Here we have 12 crystals of space group Cm, and the table gives their band gaps as we calculate them with PBE0@PBE in GPAW. We don't relax the structures in these runs. That step uses PBE+D3(BJ), a different method, and happens first. We work out the mean atomic mass from the formula, so it isn't a result of the calculations.

| crystal | band gap (eV) | mean atomic mass (u) |
|---|---|---|
| Mg4I3Br5 | 5.398 | 73.1 |
| CdBrCl | 4.803 | 75.9 |
| Li3AuH4O4 | 3.793 | 23.8 |
| Al2BAsN4 | 2.275 | 24.5 |
| WMoO4 | 2.217 | 57.3 |
| Hf3Se2S4 | 2.102 | 91.3 |
| WMoS4 | 1.965 | 68.0 |
| HfSeS | 1.940 | 96.5 |
| WMoSe4 | 1.921 | 99.3 |
| Ga3Te2Se | 1.898 | 90.6 |
| WMoTe4 | 1.671 | 131.7 |
| GaIn3Te2Se2 | 1.157 | 103.4 |

When the mean atomic mass goes up, the band gap mostly goes down. Mg4I3Br5 breaks this: its mean atomic mass is 73.1 u against 24.5 u for Al2BAsN4, so it has the higher mean atomic mass, yet its band gap of 5.398 eV is larger than the 2.275 eV of Al2BAsN4. We also see it for CdBrCl compared with WMoO4: CdBrCl has the higher mean atomic mass, 75.9 u to 57.3 u, while its band gap of 4.803 eV is larger than the 2.217 eV we get for WMoO4. The band gap runs from 1.157 eV for GaIn3Te2Se2 up to 5.398 eV for Mg4I3Br5.